For 17 crystals that contain iodine, the table lists the minimum direct gap, density and electronic permittivity as computed with PBE. I ran all calculations in the unnamed code. I stress that calculations of this kind cannot tell whether every crystal here can be synthesised. Some are known only on paper.

```json
[
  {"crystal": "PbI2 (rutile)", "minimum direct gap (eV)": 2.2, "density (g/cm³)": 5.32, "electronic relative permittivity": 6.3},
  {"crystal": "TlI (rock salt)", "minimum direct gap (eV)": 2.2, "density (g/cm³)": 6.08, "electronic relative permittivity": 5.5},
  {"crystal": "AgI (zinc blende)", "minimum direct gap (eV)": 1.3, "density (g/cm³)": 5.36, "electronic relative permittivity": 5.1},
  {"crystal": "AgI (wurtzite)", "minimum direct gap (eV)": 1.4, "density (g/cm³)": 5.35, "electronic relative permittivity": 5.0},
  {"crystal": "In2Ag2IBr2Cl (P4mm)", "minimum direct gap (eV)": 1.8, "density (g/cm³)": 4.24, "electronic relative permittivity": 4.6},
  {"crystal": "BaI2 (Pnma)", "minimum direct gap (eV)": 3.5, "density (g/cm³)": 4.92, "electronic relative permittivity": 4.2},
  {"crystal": "Li3SI (R3)", "minimum direct gap (eV)": 3.5, "density (g/cm³)": 2.81, "electronic relative permittivity": 4.2},
  {"crystal": "K2In2IBr2Cl (P4mm)", "minimum direct gap (eV)": 2.5, "density (g/cm³)": 3.64, "electronic relative permittivity": 4.1},
  {"crystal": "BaIF (P4/nmm)", "minimum direct gap (eV)": 4.1, "density (g/cm³)": 5.16, "electronic relative permittivity": 3.6},
  {"crystal": "Na3SI (Pm-3m)", "minimum direct gap (eV)": 2.5, "density (g/cm³)": 2.51, "electronic relative permittivity": 3.4},
  {"crystal": "Na3SI (R3m)", "minimum direct gap (eV)": 2.5, "density (g/cm³)": 2.51, "electronic relative permittivity": 3.4},
  {"crystal": "Na3CuI4 (P-43m)", "minimum direct gap (eV)": 2.1, "density (g/cm³)": 3.28, "electronic relative permittivity": 3.2},
  {"crystal": "LiI (wurtzite)", "minimum direct gap (eV)": 4.4, "density (g/cm³)": 3.33, "electronic relative permittivity": 3.2},
  {"crystal": "K3SI (R3)", "minimum direct gap (eV)": 1.8, "density (g/cm³)": 2.07, "electronic relative permittivity": 2.9},
  {"crystal": "Cs2Sr2I3Cl3 (P-4m2)", "minimum direct gap (eV)": 4.0, "density (g/cm³)": 3.34, "electronic relative permittivity": 2.8},
  {"crystal": "RbI (rock salt)", "minimum direct gap (eV)": 3.8, "density (g/cm³)": 3.36, "electronic relative permittivity": 2.7},
  {"crystal": "Cs2IBr (R-3m)", "minimum direct gap (eV)": 3.9, "density (g/cm³)": 3.55, "electronic relative permittivity": 2.6}
]
```

As a rule, though not without exceptions, the crystals with a higher electronic permittivity are also those whose density is higher. An exception: Na3SI (Pm-3m) has a higher electronic permittivity than Cs2IBr (3.4 against 2.6), yet its density of 2.51 g/cm³ is lower than the 3.55 g/cm³ of Cs2IBr. TlI shows the highest density in the table, 6.08 g/cm³, while K3SI shows the lowest, 2.07 g/cm³. I find a mean density of 2.47 g/cm³ for the 4 crystals that contain sulfur, and of 4.38 g/cm³ for all others.